# Elastic constant C13, elastic constant C12 and lattice parameter a for crystals of space group I4/mmm that contain tin

This table holds calculated elastic constant C13, elastic constant C12 and lattice parameter a for 7 crystals of space group I4/mmm that contain tin. The method was PET-MAD-S 1.6, and the program was UPET 0.3.1. Mean atomic mass comes from the formula, not from the calculations.

```
crystal,C13 (GPa),C12 (GPa),mean atomic mass (u),a (Å)
BaSn2P2,16.94,31,87,5.162
Cu2Sn,83.13,92,82,3.472
Rh2IrSn,173.16,164,129,3.961
Sn5Te4S,7.68,43,114,4.453
SnPb4Se5,15.21,51,134,4.354
SnPb2TeSe2,12.28,46,136,4.421
Cd2SnTe3,26.17,36,121,4.369
```

Top of the range in elastic constant C13: Rh2IrSn, 173.16 GPa. Bottom: Sn5Te4S, 7.68 GPa. In most cases, where the elastic constant C13 is higher, the lattice parameter a is smaller. The trend fails for BaSn2P2 against SnPb2TeSe2. Elastic constant C13: 16.94 GPa and 12.28 GPa. Lattice parameter a: 5.162 Å and 4.421 Å. The lattice parameter a of BaSn2P2 is larger despite the higher elastic constant C13. Among the 3 crystals that contain tellurium, the mean elastic constant C13 is 15.38 GPa. Among the others it is 72.11 GPa.